## Surface energy and mean nearest-neighbour distance across films with (11-20) faces that contain antimony

The 10 films with (11-20) faces that contain antimony in the table below are compared by their surface energy and mean nearest-neighbour distance. Every entry is a calculated value, obtained with PET-OMat-S+D3(BJ) as implemented in UPET.

```
crystal,crystal structure,film,surface energy (J/m²),mean nearest-neighbour distance (Å)
GaInSbAs(11-20),R3m,6.5 Å,0.67,2.558
GaSb(11-20),wurtzite,6.5 Å,0.63,2.657
Al2Ga3Sb5(11-20),R3m,4.3 Å,0.61,2.633
GaInSb2(11-20),R3m,6.7 Å,0.58,2.713
CdSnSbP(11-20),R3m,4.4 Å,0.55,2.558
InAlSb2(11-20),R3m,4.5 Å,0.54,2.690
In4SbAs3(11-20),P3m1,4.4 Å,0.50,2.645
In2SbAs(11-20),P3m1,8.9 Å,0.50,2.693
InSb(11-20),wurtzite,7.0 Å,0.50,2.844
NaSbTe2(11-20),R-3m,4.4 Å,0.36,2.867
```

As a rule, though not without exceptions, the mean nearest-neighbour distance falls as the surface energy rises. The trend fails for GaInSb2(11-20) against In4SbAs3(11-20): GaInSb2(11-20) leads in surface energy (0.58 J/m² against 0.50 J/m²), but its mean nearest-neighbour distance is larger (2.713 Å against 2.645 Å). The comparison of GaSb(11-20) with CdSnSbP(11-20) yields a further exception. Here GaSb(11-20) shows the higher surface energy, 0.63 J/m² against 0.55 J/m² for CdSnSbP(11-20), and still its mean nearest-neighbour distance is larger, namely 2.657 Å rather than 2.558 Å.